**Computed values of transverse speed of sound, density and volume per atom across crystals of space group C2/m that contain oxygen**

This section reports calculated transverse speed of sound, density and volume per atom for 10 crystals of space group C2/m that contain oxygen. All values were obtained with SevenNet-0 as implemented in SevenNet 0.13.0.

| crystal | transverse speed of sound (km/s) | density (g/cm³) | volume per atom (Å³) |
|---|---|---|---|
| Al4SiO8 | 5.332 | 3.44 | 9.805 |
| Al4GeO8 | 4.779 | 3.86 | 10.204 |
| HfSi2GeO8 | 4.582 | 6.31 | 9.545 |
| Al4SnO8 | 4.290 | 4.16 | 10.882 |
| Sc2AlCu3O6 | 3.301 | 4.62 | 12.099 |
| Hf2NbGeO8 | 3.261 | 8.27 | 10.880 |
| Ca2LuRuO6 | 3.139 | 5.81 | 12.917 |
| HfGeO4 | 2.474 | 6.66 | 13.104 |
| HfRuPb2O6 | 2.457 | 9.82 | 13.358 |
| Rb2CuAuO2 | 1.386 | 4.93 | 26.028 |

Crystals with a larger volume per atom tend to have a lower transverse speed of sound, although the relation is not strict. The tendency does not hold for Al4SiO8 and HfSi2GeO8: with 9.805 Å³ the volume per atom of Al4SiO8 is larger than the 9.545 Å³ of HfSi2GeO8, while the transverse speed of sound of Al4SiO8, 5.332 km/s, is higher than that of HfSi2GeO8, 4.582 km/s.